Table of crystals that contain scandium with maximum zone-centre phonon frequency without LO shift and heat capacity at 300 K

The table holds 11 crystals that contain scandium. It lists their maximum zone-centre phonon frequency without LO shift and heat capacity at 300 K. UPET was used to compute these with PET-OMAD-S.

| crystal | structure | max. phonon at Γ, no LO shift (cm⁻¹) | isobaric heat capacity at 300 K (J/(K·mol of atoms)) |
|---|---|---|---|
| ScInAg2 | Heusler | 201 | 24.97 |
| ScAg | CsCl type | 171 | 24.64 |
| ScAu2 | I4/mmm | 222 | 24.56 |
| ScInCu2 | Heusler | 234 | 24.53 |
| ScAg2 | I4/mmm | 223 | 24.42 |
| ScGaNi2 | Heusler | 274 | 24.12 |
| ScNiBi | half-Heusler | 228 | 23.96 |
| YSc2N3 | I4/mmm | 602 | 20.07 |
| ScInN2 | P3m1 | 574 | 19.20 |
| ScNbO4 | P2/c | 794 | 19.02 |
| ScBO3 | R-3c | 1205 | 16.14 |

The highest heat capacity at 300 K belongs to ScInAg2, with 24.97 J/(K·mol of atoms). The lowest belongs to ScBO3, with 16.14 J/(K·mol of atoms). The heat capacity at 300 K mostly falls as the maximum zone-centre phonon frequency without LO shift grows. A few crystals may break this pattern.

Compare ScInAg2 with ScAg. The maximum zone-centre phonon frequency without LO shift is higher for ScInAg2, at 201 cm⁻¹ against 171 cm⁻¹. The heat capacity at 300 K of ScInAg2, 24.97 J/(K·mol of atoms), is nevertheless higher than that of ScAg, 24.64 J/(K·mol of atoms). Among the crystals here, 3 contain silver. For these, the heat capacity at 300 K averages 24.68 J/(K·mol of atoms). For all others it averages 21.45 J/(K·mol of atoms).